The density and volume per atom given here for 16 crystals that contain calcium are results of SevenNet-0+D3(BJ) calculations carried out with SevenNet. Mean atomic masses are taken from the chemical formula and are not results of the calculations.

| crystal | structure | mean atomic mass (u) | density (g/cm³) | volume per atom (Å³) |
|---|---|---|---|---|
| Ca2HfSnO6 | P4/mmm | 47.34 | 5.86 | 13.4 |
| KCaCO3F | P-6m2 | 22.60 | 2.59 | 14.5 |
| CaC2 | I4/mmm | 21.37 | 2.27 | 15.6 |
| Ca6SiGeO2 | P4/mmm | 37.32 | 3.05 | 20.3 |
| SrCaTi2O6 | P4/mmm | 31.94 | 4.50 | 11.8 |
| Ca4BiSbO | I4mm | 72.44 | 4.76 | 25.3 |
| BaCaW2S8 | I-4 | 66.80 | 4.34 | 25.5 |
| Ca2ScNbO6 | P4/mmm | 31.40 | 3.99 | 13.1 |
| CaHfBr6 | Pmma | 87.25 | 5.26 | 27.5 |
| CaBr2 | rutile | 66.63 | 3.33 | 33.2 |
| Ca3GeO | Imma | 41.77 | 3.38 | 20.5 |
| CaCO3 | Pnma | 20.02 | 2.65 | 12.6 |
| BaCaZrHfO6 | Pm | 54.31 | 6.31 | 14.3 |
| BaCaS2 | R-3m | 60.38 | 3.69 | 27.2 |
| CaTe | rock salt | 83.84 | 4.45 | 31.3 |
| K2CaH2I2 | P4/mmm | 53.44 | 2.82 | 31.4 |

Among the crystals listed, the volume per atom is largest for CaBr2 at 33.2 Å³ and smallest for SrCaTi2O6 at 11.8 Å³. The volume per atom mostly increases along with the mean atomic mass. This does not hold for Ca4BiSbO and K2CaH2I2. The mean atomic mass of Ca4BiSbO is higher, 72.44 u against 53.44 u, while its volume per atom is smaller, 25.3 Å³ against 31.4 Å³. For BaCaZrHfO6 and K2CaH2I2, the mean atomic mass is almost the same (54.31 u, 53.44 u), whereas the volume per atom is clearly different (14.3 Å³, 31.4 Å³). The calculations do not indicate whether each crystal can be made, and some of those listed exist only on paper.